Films that contain cadmium and their surface energy, band gap, electron affinity and ionisation energy

The following table gives the surface energy, band gap, electron affinity and ionisation energy of 12 films that contain cadmium, as calculated with PBEsol in GPAW.

| crystal | crystal structure | film | surface energy (J/m²) | band gap (eV) | electron affinity (eV) | ionisation energy (eV) |
|---|---|---|---|---|---|---|
| CdS(11-20) | NiAs type | 11.5 Å | 0.460 | 1.18 | 5.03 | 6.2 |
| MgCdSe2(010) | Pmn2_1 | 8.5 Å | 0.354 | 2.11 | 4.06 | 6.2 |
| Zn2CdS3(110) | Cmc2_1 | 5.8 Å | 0.490 | 2.35 | 3.70 | 6.1 |
| Be2CdHgS4(11-20) | P3m1 | 5.6 Å | 0.393 | 2.07 | 3.90 | 6.0 |
| Cd2HgSe2S(100) | Imm2 | 4.3 Å | 0.267 | 1.54 | 4.09 | 5.6 |
| Cd2TeS(11-20) | R3m | 6.5 Å | 0.304 | 1.52 | 3.98 | 5.5 |
| CdCu2GeSe4(100) | I-42m | 8.6 Å | 0.709 | 0.73 | 4.76 | 5.5 |
| Cd2HgTeS2(11-20) | P3m1 | 6.4 Å | 0.292 | 1.37 | 4.11 | 5.5 |
| MgCd3S4(010) | P2_1/m | 7.6 Å | 0.721 | 0.50 | 4.70 | 5.2 |
| MgZnCdO3(11-20) | P3m1 | 9.3 Å | 1.530 | 0.69 | 4.45 | 5.1 |
| Na2CdSnSe4(010) | C2/m | 9.9 Å | 0.393 | 0.48 | 4.38 | 4.9 |
| Na4ZnCdS4(001) | I222 | 21.8 Å | 0.318 | 2.10 | 2.74 | 4.8 |

The band gap was largest for Zn2CdS3(110), at 2.35 eV, and smallest for Na2CdSnSe4(010), at 0.48 eV. In most cases, a larger band gap was accompanied by a smaller electron affinity. This did not hold for CdS(11-20) and Na2CdSnSe4(010). The band gap of CdS(11-20), 1.18 eV, exceeded that of Na2CdSnSe4(010), 0.48 eV, but the electron affinity of CdS(11-20) was larger, at 5.03 eV against 4.38 eV. A further exception was MgCdSe2(010), which had a larger band gap than Be2CdHgS4(11-20) (2.11 eV against 2.07 eV), yet its electron affinity of 4.06 eV was larger than that of Be2CdHgS4(11-20), at 3.90 eV. The band gap was almost equal for Be2CdHgS4(11-20) (2.07 eV) and Na4ZnCdS4(001) (2.10 eV), whereas the electron affinity was 3.90 eV for the former and 2.74 eV for the latter.